This table holds calculated surface energy and work function for 7 films that contain gold. The method was PBE, and the program VASP.

\begin{tabular}{lrrrr}
\hline
crystal & crystal structure & film & surface energy (J/m²) & work function (eV) \\
\hline
Tl2Au(101) & I4/mcm & 6.8 Å & 0.3 & 3.58 \\
CuAuSn8(010) & C222 & 12.2 Å & 0.3 & 4.01 \\
Ga2Au(110) & antifluorite & 8.8 Å & 0.6 & 4.35 \\
CuAuSn2(10-10) & P-3m1 & 7.5 Å & 0.6 & 4.17 \\
In3Ag2Au3Pd4(010) & Imm2 & 18.9 Å & 0.9 & 4.39 \\
CuAu(11-20) & WC type & 7.1 Å & 1.0 & 4.78 \\
AuPt3(111) & Cu3Au type & 9.3 Å & 1.2 & 5.60 \\
\hline
\end{tabular}

The data show that a higher surface energy is usually found alongside a larger work function.